The table below collects the band gaps for 11 crystals that contain hafnium, computed with LDA in Quantum ESPRESSO. Just so it's clear where the structures come from, they had been relaxed with PBE+D3(BJ) beforehand, not with the method used for these values. One column doesn't come from the calculations at all. The mean atomic mass follows directly from each formula.

```
crystal    structure  mean atomic mass (u)  band gap (eV)
Hf2SeS3         P3m1                 88.69           0.00
Hf2TeSe3          Cm                120.25           0.00
Hf2TeSe2S         Cm                112.43           0.00
Hf2Se3S         P3m1                104.33           0.23
ZrHf2TiS8       P2/m                 62.71           0.23
ZrHfSe2S2         Pm                 81.96           0.32
HfI4            P2/c                137.22           1.91
HfSnCl8           P2                 58.08           2.24
HfTiCl8           P2                 51.00           2.25
HfTiCl8          P-1                 51.00           2.37
HfF4            P2/c                 50.90           6.24
```

On the whole, mean atomic mass and band gap pull in opposite directions, in the sense that crystals whose mean atomic mass is higher mostly have a smaller band gap. Not every pair fits. With 137.22 u, HfI4 has a higher mean atomic mass than Hf2SeS3 (88.69 u), and still its band gap of 1.91 eV is larger than that of Hf2SeS3, 0.00 eV. Look at HfTiCl8 (P2) and HfF4. Their mean atomic mass is nearly the same (51.00 u, 50.90 u), but the band gap is not: 2.25 eV for HfTiCl8 (P2), 6.24 eV for HfF4.